# The electron affinity, mean nearest-neighbour distance and minimum direct gap of films that contain iodine

This table gathers electron affinity, mean nearest-neighbour distance and minimum direct gap for 12 films that contain iodine. All of them came from PBE calculations run in GPAW.

```json
[
  {"crystal": "CsI(001)", "crystal structure": "–", "film": "8 Å, Cs at the surface", "electron affinity (eV)": 1.474, "mean nearest-neighbour distance (Å)": 3.823, "minimum direct gap (eV)": 4.0},
  {"crystal": "CsRbI2(110)", "crystal structure": "–", "film": "11 Å, Rb at the surface", "electron affinity (eV)": 1.945, "mean nearest-neighbour distance (Å)": 3.700, "minimum direct gap (eV)": 3.3},
  {"crystal": "KI(110)", "crystal structure": "CsCl type", "film": "12.3 Å", "electron affinity (eV)": 1.986, "mean nearest-neighbour distance (Å)": 3.694, "minimum direct gap (eV)": 3.1},
  {"crystal": "CsKI2(110)", "crystal structure": "–", "film": "11 Å, K at the surface", "electron affinity (eV)": 2.105, "mean nearest-neighbour distance (Å)": 3.611, "minimum direct gap (eV)": 3.3},
  {"crystal": "Rb2KI3(001)", "crystal structure": "–", "film": "11 Å, Rb at the surface", "electron affinity (eV)": 1.563, "mean nearest-neighbour distance (Å)": 3.594, "minimum direct gap (eV)": 3.9},
  {"crystal": "SrI2(001)", "crystal structure": "Pnma", "film": "17.0 Å", "electron affinity (eV)": 3.030, "mean nearest-neighbour distance (Å)": 3.256, "minimum direct gap (eV)": 2.9},
  {"crystal": "Cs2SnI6(111)", "crystal structure": "Fm-3m", "film": "13.9 Å", "electron affinity (eV)": 5.236, "mean nearest-neighbour distance (Å)": 3.178, "minimum direct gap (eV)": 0.5},
  {"crystal": "Tl3ICl2(11-20)", "crystal structure": "P-6m2", "film": "6.9 Å", "electron affinity (eV)": 2.985, "mean nearest-neighbour distance (Å)": 3.061, "minimum direct gap (eV)": 2.4},
  {"crystal": "Na3ICl2(10-10)", "crystal structure": "P-3m1", "film": "11.0 Å", "electron affinity (eV)": 2.587, "mean nearest-neighbour distance (Å)": 2.741, "minimum direct gap (eV)": 3.1},
  {"crystal": "Na5I2Cl3(100)", "crystal structure": "C2/m", "film": "6.1 Å", "electron affinity (eV)": 2.578, "mean nearest-neighbour distance (Å)": 2.689, "minimum direct gap (eV)": 3.2},
  {"crystal": "Cu2HgI4(101)", "crystal structure": "I-42m", "film": "16.7 Å", "electron affinity (eV)": 4.383, "mean nearest-neighbour distance (Å)": 2.635, "minimum direct gap (eV)": 0.9},
  {"crystal": "CuI(10-10)", "crystal structure": "wurtzite", "film": "14.9 Å", "electron affinity (eV)": 3.334, "mean nearest-neighbour distance (Å)": 2.600, "minimum direct gap (eV)": 1.4}
]
```

- The electron affinity ranged from 1.474 eV for CsI(001) to 5.236 eV for Cs2SnI6(111).
- Broadly, the crystals with the larger minimum direct gaps were those with the smaller electron affinities.
- The tendency did not hold for Na5I2Cl3(100) and KI(110). Although Na5I2Cl3(100) had the larger minimum direct gap, 3.2 eV against 3.1 eV, its electron affinity was larger (2.578 eV against 1.986 eV).